**Computed densities of states near the Fermi level of crystals that contain arsenic**

Calculations with WC+SOC in FLEUR yield the densities of states near the Fermi level for 6 crystals that contain arsenic. These values make up the table. The crystal structures had been relaxed beforehand with a different method, PBEsol. Unlike the other columns, the mean atomic mass requires no calculation beyond the formula.

```
crystal,structure,mean atomic mass (u),DOS within 0.2 eV of the Fermi level (states/eV per atom)
Ni3As,P6_3/mmc,62.8,0.9
TiAs,NiAs type,61.4,0.8
CoAs,NiAs type,66.9,0.6
NiAs,NiAs type,66.8,0.6
In2AsP,R-3m,83.9,0.5
AlIn2As3,P-3m1,80.2,0.5
```

Crystals with a higher density of states near the Fermi level tend to have a lower mean atomic mass. The tendency does not hold for Ni3As and TiAs. Although the density of states near the Fermi level is higher for Ni3As, at 0.9 states/eV per atom compared with 0.8 states/eV per atom, its mean atomic mass of 62.8 u is higher than the 61.4 u of TiAs.